### Sheets that contain scandium compared by energy above the bulk, electron affinity and ionisation energy

For 6 sheets that contain scandium the table gives energy above the bulk, electron affinity and ionisation energy, each value calculated at the PBE+D3(BJ) level with GPAW 26.7.0.

```
crystal                form  energy above the bulk (J/m²)  electron affinity (eV)  ionisation energy (eV)
ScSbTe2Se          2 layers                          0.44                   4.624                     4.8
Sc2Sb2Te3S3    single layer                          0.37                   4.219                     5.1
ScBi2SbTe4Se2      2 layers                          0.41                   4.461                     5.2
ScAgBr4            2 layers                          0.23                   4.633                     6.0
ScAgP2S6       single layer                          0.33                   4.112                     6.1
YScCl6         single layer                          0.17                   4.078                     8.2
```

On the whole, the higher the ionisation energy, the lower the energy above the bulk, as a rule rather than without fail. The tendency does not hold for every pair. ScBi2SbTe4Se2 has the higher ionisation energy (5.2 eV against 5.1 eV for Sc2Sb2Te3S3), yet its energy above the bulk of 0.41 J/m² is higher than that of Sc2Sb2Te3S3, at 0.37 J/m². Of all the crystals here, the energy above the bulk is highest for ScSbTe2Se (0.44 J/m²) and lowest for YScCl6 (0.17 J/m²).